# Density and volume per atom across crystals that contain fluorine

Let's look at 12 crystals that contain fluorine. We use VASP with PBEsol to calculate their density and volume per atom, and the table sums them up. Unlike the other columns, the mean atomic mass follows from the formula rather than from the calculations.

\begin{tabular}{lrrrr}
\hline
crystal & structure & mean atomic mass (u) & density (g/cm³) & volume per atom (Å³) \\
\hline
H4NF & I4/mmm & 6.2 & 2.2 & 4.7 \\
LiHF2 & R-3m & 11.5 & 2.3 & 8.4 \\
CuF & NiAs type & 41.3 & 6.0 & 11.4 \\
CCl2F2 & I4/mmm & 24.2 & 3.2 & 12.4 \\
TiNF & Pmmn & 27.0 & 2.9 & 15.4 \\
NaF & zinc blende & 21.0 & 2.1 & 16.5 \\
Na2ZnF4 & I-4 & 26.8 & 2.5 & 18.1 \\
TlF & rock salt & 111.7 & 8.8 & 21.0 \\
Ca2F & R-3m & 33.1 & 2.2 & 24.7 \\
KF & P6\_3mc & 29.0 & 1.9 & 24.9 \\
KF & zinc blende & 29.0 & 1.9 & 25.0 \\
PbIF & P4/nmm & 117.7 & 7.5 & 26.1 \\
\hline
\end{tabular}

The volume per atom runs from 4.7 Å³ for H4NF up to 26.1 Å³ for PbIF. If we compare any two crystals, the one with the higher mean atomic mass most often has the larger volume per atom as well.

One exception shows up with CuF and Na2ZnF4: CuF has the higher mean atomic mass (41.3 u against 26.8 u), and still its volume per atom is smaller, 11.4 Å³ against 18.1 Å³. TlF and KF (zinc blende) break the pattern too: TlF has the higher mean atomic mass (111.7 u against 29.0 u), yet its volume per atom is smaller, 21.0 Å³ against 25.0 Å³.